### Calculated volume per atom and band gap, crystals that contain caesium

For 9 crystals that contain caesium, the volume per atom and band gap were calculated with PBE using Quantum ESPRESSO. The results are tabulated below.

\begin{tabular}{lrrr}
\hline
crystal & structure & volume per atom (Å³) & band gap (eV) \\
\hline
Cs2LiOs2O6 & R-3 & 26.89 & 0.0 \\
CsAu & CsCl type & 41.54 & 1.1 \\
CsPbCl3 & I4/mcm & 36.70 & 2.4 \\
CsLiTeO4 & I-4 & 21.32 & 2.9 \\
CsPbF3 & Amm2 & 23.19 & 3.1 \\
Cs3NbAl2B3 & P-62m & 25.58 & 0.0 \\
CsRbCa2Y2Te6 & C2/m & 41.29 & 1.4 \\
Cs2LiMnC6N6 & Fm-3m & 19.26 & 0.0 \\
Cs2AgAsCl6 & Fm-3m & 29.54 & 1.3 \\
\hline
\end{tabular}

Across these crystals, the volume per atom showed no clear dependence on the band gap. Measured band gaps are usually larger than those from PBE.